## On the minimum direct gaps of crystals of three elements

Calculations with r2SCAN+rVV10 in VASP gave the minimum direct gaps listed here for 13 crystals of three elements. Before these calculations, the crystal structures were relaxed with r2SCAN. The mean atomic mass was not a calculated result but followed from the formula.

<table>
<tr><th>crystal</th><th>structure</th><th>minimum direct gap (eV)</th><th>mean atomic mass (u)</th></tr>
<tr><td>Si3Ge3N8</td><td>P-6</td><td>3.725</td><td>29.59</td></tr>
<tr><td>ZrHfO4</td><td>Pmmm</td><td>4.103</td><td>55.62</td></tr>
<tr><td>LaCrS3</td><td>R-3c</td><td>0.767</td><td>57.42</td></tr>
<tr><td>GaHO2</td><td>Pnnm</td><td>4.220</td><td>25.68</td></tr>
<tr><td>Mg4Ta2O9</td><td>P-3c1</td><td>4.775</td><td>40.21</td></tr>
<tr><td>GaInS3</td><td>C2/m</td><td>1.321</td><td>56.14</td></tr>
<tr><td>Ba2NF</td><td>P-3m1</td><td>1.844</td><td>76.92</td></tr>
<tr><td>NaAu3S2</td><td>C2/m</td><td>1.480</td><td>113.00</td></tr>
<tr><td>KClO3</td><td>P2_1/m</td><td>5.999</td><td>24.51</td></tr>
<tr><td>InTlSe2</td><td>I4/mcm</td><td>1.007</td><td>119.29</td></tr>
<tr><td>Al2GaN3</td><td>P-3m1</td><td>4.755</td><td>27.62</td></tr>
<tr><td>Cd4HgSe5</td><td>I-4m2</td><td>0.577</td><td>104.51</td></tr>
<tr><td>B6P5N</td><td>Cm</td><td>2.063</td><td>19.48</td></tr>
</table>

KClO3 had the largest minimum direct gap, 5.999 eV, and Cd4HgSe5 the smallest, 0.577 eV. Where the minimum direct gap was larger, the mean atomic mass was usually lower.

This did not hold for Mg4Ta2O9 and B6P5N. Mg4Ta2O9 had a larger minimum direct gap (4.775 eV, against 2.063 eV for B6P5N), and yet its mean atomic mass was higher: 40.21 u against 19.48 u. Averaged over the 4 crystals that contain oxygen, the minimum direct gap was 4.774 eV, compared with 1.949 eV for the others.